In this example, Quantum ESPRESSO and LDA were used to calculate the effective hole mass and band gap for 6 crystals that contain oxygen, and the results are collected in the table below. Before these calculations, the crystal structures had been relaxed with PBEsol. Keep in mind that the mean atomic mass needs no calculation of this kind, since the formula already fixes it. Remember that some of these crystals exist only on paper, and calculations of this kind do not show whether all of them can be made.

| crystal | mean atomic mass (u) | hole mass (mₑ) | band gap (eV) |
|---|---|---|---|
| TaNbGeO6 (P4_2nm) | 49 | 1.0 | 0.8 |
| AlInGeSnO6 (R3) | 43 | 1.5 | 1.3 |
| Si2GeSnO8 (P-1) | 31 | 1.3 | 2.5 |
| Li2TaSbO6 (R3) | 41 | 2.1 | 3.1 |
| Ba3SrTaNbO9 (P3m1) | 61 | 1.7 | 3.1 |
| NaCNO (R3m) | 16 | 2.4 | 4.2 |

One trend stands out: when the effective hole mass is larger, the band gap is in most cases larger too. Not every pair follows it. Compare AlInGeSnO6 and Si2GeSnO8: the effective hole mass of AlInGeSnO6 is 1.5 mₑ, that of Si2GeSnO8 is 1.3 mₑ, but for the band gap we find 1.3 eV for AlInGeSnO6 and 2.5 eV for Si2GeSnO8, so the band gap of AlInGeSnO6 is smaller. The largest band gap belongs to NaCNO, at 4.2 eV. At the other end sits TaNbGeO6, whose band gap of 0.8 eV is the smallest in the table.